Calculations with r2SCAN in VASP provide the density, lattice parameter a and band gap of the 13 crystals with the spinel structure that contain selenium compiled below.

```
crystal,density (g/cm³),a (Å),band gap (eV)
MgSc2Se4,4.1,11.18,1.53
CaY2Se4,4.1,11.99,2.59
Sc2ZnSe4,4.7,11.01,0.53
ZnAl2Se4,4.9,10.59,2.13
Y2CdSe4,5.0,11.73,1.08
Al2CdSe4,5.0,10.86,2.04
CaCo2Se4,5.2,10.65,0.95
Cr2CdSe4,5.6,10.81,0.78
ZnIn2Se4,5.8,11.18,0.74
In2CdSe4,5.8,11.45,0.73
HgAl2Se4,5.9,10.89,0.92
Co2NiSe4,6.9,9.82,0.00
CuRh2Se4,7.1,10.31,0.00
```

Crystals with a higher density tend to have a smaller band gap. CaCo2Se4 and Sc2ZnSe4 depart from this tendency. CaCo2Se4 has the higher density (5.2 g/cm³ against 4.7 g/cm³), yet its band gap (0.95 eV) is larger than that of Sc2ZnSe4 (0.53 eV).